This page collects calculated ionisation energy, electron affinity and minimum direct gap for 8 films with (010) faces that contain arsenic. The calculations were carried out in VASP 6.6.1 at the HSE06 level. All structures had been relaxed beforehand, with PBEsol.

```json
[
  {"crystal": "Al6As5P(010)", "crystal structure": "Cm", "film": "12.0 Å", "ionisation energy (eV)": 5.86, "electron affinity (eV)": 4.183, "minimum direct gap (eV)": 2.2},
  {"crystal": "Ga3SbAsP(010)", "crystal structure": "Imm2", "film": "4.1 Å", "ionisation energy (eV)": 5.15, "electron affinity (eV)": 3.511, "minimum direct gap (eV)": 1.6},
  {"crystal": "Al2BAs3(010)", "crystal structure": "–", "film": "11 Å, As at the surface", "ionisation energy (eV)": 5.05, "electron affinity (eV)": 3.840, "minimum direct gap (eV)": 1.5},
  {"crystal": "CdAs(010)", "crystal structure": "Pbca", "film": "7.8 Å", "ionisation energy (eV)": 4.92, "electron affinity (eV)": 3.622, "minimum direct gap (eV)": 1.3},
  {"crystal": "GaIn2As3(010)", "crystal structure": "Imm2", "film": "12.6 Å", "ionisation energy (eV)": 5.15, "electron affinity (eV)": 3.921, "minimum direct gap (eV)": 1.2},
  {"crystal": "RuAs2(010)", "crystal structure": "Pnnm", "film": "12.3 Å", "ionisation energy (eV)": 5.55, "electron affinity (eV)": 4.649, "minimum direct gap (eV)": 1.1},
  {"crystal": "Al5InAs6(010)", "crystal structure": "Cm", "film": "6.1 Å", "ionisation energy (eV)": 5.74, "electron affinity (eV)": 4.885, "minimum direct gap (eV)": 1.0},
  {"crystal": "TaNbAs2(010)", "crystal structure": "Imm2", "film": "3.4 Å", "ionisation energy (eV)": 5.14, "electron affinity (eV)": 4.838, "minimum direct gap (eV)": 0.3}
]
```

The largest minimum direct gap in the table is found for Al6As5P(010) (2.2 eV), the smallest for TaNbAs2(010) (0.3 eV). Minimum direct gap and electron affinity tend to run in opposite directions: where the minimum direct gap is larger, the electron affinity is mostly smaller.

This does not hold for every pair. Al6As5P(010) has a larger minimum direct gap than CdAs(010) (2.2 eV against 1.3 eV), but a larger electron affinity (4.183 eV against 3.622 eV). A mean minimum direct gap of 1.6 eV is found for the 3 crystals that contain aluminium, compared with 1.1 eV for the rest.